## Computed formation energy, volume per atom and minimum direct gap for crystals of space group Fm-3m

For this table we took 9 crystals of space group Fm-3m and ran r2SCAN calculations in VASP 6.6.1 to get their formation energy, volume per atom and minimum direct gap.

```
crystal,formation energy (eV/atom),volume per atom (Å³),minimum direct gap (eV)
K2PtI6,-1.0333,39.766,0.555
Tl3SbBr6,-0.8836,39.713,1.095
Cs2NaLaCl6,-2.4653,33.151,5.406
Na3Bi,-0.4970,27.475,0.265
Ba2ZrPbO6,-2.8102,15.295,2.777
NaLaZr2O6,-3.3883,13.988,3.161
K2WSnO6,-2.1926,12.710,3.385
SrTi2SnO6,-2.9476,12.017,1.829
YF3,-4.2244,10.532,6.877
```

For volume per atom, the range ran from 10.532 Å³ for YF3 up to 39.766 Å³ for K2PtI6. When we lined up volume per atom against formation energy, the crystals with a larger volume per atom mostly had a higher formation energy too, though not in every case. Take K2PtI6 and Na3Bi. K2PtI6 had a larger volume per atom (39.766 Å³ vs. 27.475 Å³) but a lower formation energy (−1.0333 eV/atom vs. −0.4970 eV/atom), which went against the trend. The 4 crystals that contain oxygen had a mean volume per atom of 13.502 Å³, compared with 30.127 Å³ for the others.